For 14 crystals with the fcc structure, the density, density of states near the Fermi level, Fermi velocity and lattice parameter a below were calculated with PW91 in SIESTA.

```
crystal  density (g/cm³)  DOS within 0.2 eV of the Fermi level (states/eV per atom)  mean Fermi velocity (×10⁵ m/s)  a (Å)
Au                17.940                                                        0.3                          13.670   4.18
Cu                 8.943                                                        0.3                          11.332   3.61
Al                 2.704                                                        0.4                          15.014   4.05
Na                 1.042                                                        0.4                          11.062   5.27
Ir                21.919                                                        1.0                           7.623   3.88
Co                 8.995                                                        1.2                           3.787   3.52
Ta                15.939                                                        1.2                           5.581   4.22
W                 18.428                                                        1.3                           4.723   4.05
Mo                 9.891                                                        1.3                           5.302   4.01
Rh                12.083                                                        1.4                           5.836   3.84
Ni                 9.049                                                        1.7                           2.845   3.51
Ti                 4.573                                                        1.7                           3.411   4.11
Pt                20.680                                                        1.9                           4.097   3.97
Pd                11.564                                                        2.2                           2.706   3.94
```

As a rule, a higher Fermi velocity goes with a lower density of states near the Fermi level in this table. Rh runs against this: its Fermi velocity is higher than that of Co (5.836 ×10⁵ m/s against 3.787 ×10⁵ m/s), but its density of states near the Fermi level is higher (1.4 states/eV per atom against 1.2 states/eV per atom). The Fermi velocity ranges from 2.706 ×10⁵ m/s for Pd to 15.014 ×10⁵ m/s for Al.